Listed below are the outward shift of the neighbours, density of states near the Fermi level and maximum shift of a host atom of 8 point defects in crystals that contain niobium. The numbers come from calculations with r2SCAN+SOC as the method and the unnamed code as the code.

```
crystal,crystal structure,defect,mean outward shift of neighbours (Å),DOS within 0.4 eV of the Fermi level (states/eV per atom),max. shift of a host atom (Å)
NbWSi2C4,P3m1,"Si vacancy (site 1 of 2), cell of 31 atoms",0.207,0.386,0.2
TaNbC2,R-3m,"Ta vacancy, cell of 27 atoms",0.062,0.270,0.1
Sr3NbAl2O9,P-3m1,"Nb-on-Al antisite, cell of 45 atoms",0.045,0.241,0.1
Zr3NbC2N2,R-3m,"Zr-on-Nb antisite, cell of 32 atoms",0.037,0.297,0.0
TaNb4Mo5,P4/mmm,"Ta-on-Mo antisite (site 3 of 3), cell of 40 atoms",0.028,0.736,0.0
Nb10Si6C,P-31m,"Si vacancy, cell of 33 atoms",-0.021,0.462,0.1
Nb5Ge3B,P6_3/mcm,"Ge vacancy, cell of 35 atoms",-0.034,0.467,0.1
Nb3Ru,P4/mmm,"Ru vacancy, cell of 31 atoms",-0.048,0.674,0.1
```

The largest outward shift of the neighbours in this set belongs to the Si vacancy in NbWSi2C4 (0.207 Å) and the smallest to the Ru vacancy in Nb3Ru (−0.048 Å). In most pairs of crystals, the one with the higher density of states near the Fermi level has the smaller outward shift of the neighbours. Compare the Si vacancy in NbWSi2C4 with the Nb-on-Al antisite in Sr3NbAl2O9: although the Si vacancy in NbWSi2C4 has the higher density of states near the Fermi level, 0.386 states/eV per atom as opposed to 0.241 states/eV per atom, its outward shift of the neighbours (0.207 Å) is larger than that of the Nb-on-Al antisite in Sr3NbAl2O9 (0.045 Å). A further exception is the Ta-on-Mo antisite in TaNb4Mo5: its density of states near the Fermi level of 0.736 states/eV per atom is higher than that of the Ge vacancy in Nb5Ge3B (0.467 states/eV per atom), yet its outward shift of the neighbours of 0.028 Å is larger than that of the Ge vacancy in Nb5Ge3B, which is −0.034 Å.